## Table of mean nearest-neighbour distance, minimum optical phonon frequency, maximum zone-centre phonon frequency without LO shift and density for crystals that contain silver

For each of 14 crystals that contain silver the table gives mean nearest-neighbour distance, minimum optical phonon frequency, maximum zone-centre phonon frequency without LO shift and density from PET-OMat-S calculations run in UPET.

```
crystal               mean nearest-neighbour distance (Å)  min. optical phonon at Γ (cm⁻¹)  max. phonon at Γ, no LO shift (cm⁻¹)  density (g/cm³)
CoNi2Ag3 (Cm)                                        2.53                               72                                   216              9.5
NaYInAg (P4mm)                                       3.17                               72                                   157              5.4
V2AgSb3 (P-4m2)                                      2.80                               65                                   228              8.1
CoAgSi2 (Pmn2_1)                                     2.35                               53                                   430              6.1
Zn3Ga2Ag3 (Pmm2)                                     2.78                               42                                   170              8.2
NiAgO2 (P6_3/mmc)                                    2.02                               40                                   572              6.9
Ag3PbP7 (P2_1/m)                                     2.33                               35                                   447              5.1
In3Ag2Au3Pd4 (P-3m1)                                 2.79                               29                                   153             12.3
AlCoAgSb (Pmn2_1)                                    2.52                               29                                   321              7.6
CrAgSnS4 (P2/m)                                      2.51                               29                                   321              4.5
AlAgSe2 (I-42d)                                      2.49                               27                                   343              4.8
K5AgTe3 (P-62m)                                      3.18                               24                                   135              2.8
Ag2HgSiTeSe3 (Cm)                                    2.49                               21                                   373              6.0
Co2Ag (I4/mcm)                                       2.28                              -90                                   298              8.5
```

The maximum zone-centre phonon frequency without LO shift is highest for NiAgO2 (572 cm⁻¹) and lowest for K5AgTe3 (135 cm⁻¹). Sorting by mean nearest-neighbour distance roughly reverses the order by maximum zone-centre phonon frequency without LO shift, with lower maximum zone-centre phonon frequencies without LO shift mostly among crystals of larger mean nearest-neighbour distance. An exception: Ag2HgSiTeSe3 has a larger mean nearest-neighbour distance than Co2Ag (2.49 Å against 2.28 Å), yet its maximum zone-centre phonon frequency without LO shift is higher (373 cm⁻¹ against 298 cm⁻¹).

A negative frequency in this table stands for an imaginary frequency, so the structure is not stable in this form.